### Overview of density of states near the Fermi level and net spin moment per atom for films with (100) faces

Below are 8 films with (100) faces with their density of states near the Fermi level and net spin moment per atom, as calculated in the unnamed plane-wave code with PBEsol.

```
crystal        crystal structure                     film  DOS within 0.2 eV of the Fermi level (states/eV per atom)  net moment per atom (μB)
FeCoNi(100)                 I4mm                    4.9 Å                                                       1.21                     1.691
LaMnAs(100)               P4/nmm                   10.0 Å                                                       0.89                     0.585
AlCoRh2(100)                   –   8 Å, Al at the surface                                                       1.12                     0.549
CoCu3Ru(100)                   –   7 Å, Ru at the surface                                                       0.93                     0.372
VO2(100)                    Pnma                   13.9 Å                                                       0.40                     0.333
FeCoB2(100)               Pmn2_1                    7.5 Å                                                       0.60                     0.274
TiAl2Cu3(100)                  –  11 Å, Ti at the surface                                                       0.53                     0.228
CaVO3(100)                     –    8 Å, O at the surface                                                       0.29                     0.150
```

On the whole, the density of states near the Fermi level and the net spin moment per atom go up together: a higher density of states near the Fermi level tends to come with a larger net spin moment per atom. AlCoRh2(100) and LaMnAs(100) do not follow this. The density of states near the Fermi level of AlCoRh2(100) is higher (1.12 states/eV per atom versus 0.89 states/eV per atom), but its net spin moment per atom of 0.549 μB is smaller than the 0.585 μB of LaMnAs(100).

The density of states near the Fermi level ranges from 0.29 states/eV per atom for CaVO3(100) up to 1.21 states/eV per atom for FeCoNi(100). The 4 crystals that contain cobalt have a mean density of states near the Fermi level of 0.97 states/eV per atom, the others one of 0.53 states/eV per atom.